**Computed entropy at 298 K, Poisson's ratio and linear thermal expansion coefficient at 300 K for a set of crystals of three elements**

For 16 crystals of three elements, the entropy at 298 K, Poisson's ratio and linear thermal expansion coefficient at 300 K were calculated with PET-OMAD-S using UPET, and the results are gathered in the following table.

\begin{tabular}{lrrrr}
\hline
crystal & structure & entropy at 298 K (J/(K·mol of atoms)) & Poisson's ratio & linear thermal expansion at 300 K (×10⁻⁶/K) \\
\hline
Y3GaN4 & P-4m2 & 21.6 & 0.39 & 2.48 \\
Al2SbAs & R3m & 30.5 & 0.27 & 3.76 \\
BeSnP2 & I-42d & 23.5 & 0.26 & 3.80 \\
TiTa3C4 & Pm-3m & 19.4 & 0.26 & 6.22 \\
Ta3NbC4 & Pm-3m & 22.4 & 0.29 & 6.42 \\
IrSbTe & P2\_13 & 35.1 & 0.25 & 6.94 \\
Sc3AlN4 & Imm2 & 15.1 & 0.30 & 7.09 \\
ZrPdGe & half-Heusler & 33.1 & 0.34 & 7.63 \\
HfPdSi & half-Heusler & 31.3 & 0.36 & 7.74 \\
VSiGe & I4mm & 23.9 & 0.21 & 10.07 \\
Sc4Cu3Ag & Im-3m & 37.9 & 0.31 & 14.42 \\
AlPS4 & I-4 & 25.4 & 0.23 & 15.51 \\
Ba3SrTe4 & Pm-3m & 50.0 & 0.28 & 18.06 \\
SrCa3F8 & Pm-3m & 24.3 & 0.29 & 19.73 \\
RbAuTe & P6\_3/mmc & 52.8 & 0.28 & 20.39 \\
Li2AuGe & F-43m & 31.2 & 0.31 & 21.75 \\
\hline
\end{tabular}

Of all the crystals listed, Y3GaN4 shows the highest Poisson's ratio (0.39), while the lowest Poisson's ratio belongs to VSiGe (0.21). For the crystals considered here, knowing the entropy at 298 K says little about the Poisson's ratio, as no consistent relation between them can be seen. VSiGe and SrCa3F8 share almost the same entropy at 298 K (23.9 J/(K·mol of atoms) as against 24.3 J/(K·mol of atoms)), and yet the Poisson's ratio of VSiGe, 0.21, stands clearly apart from the 0.29 of SrCa3F8.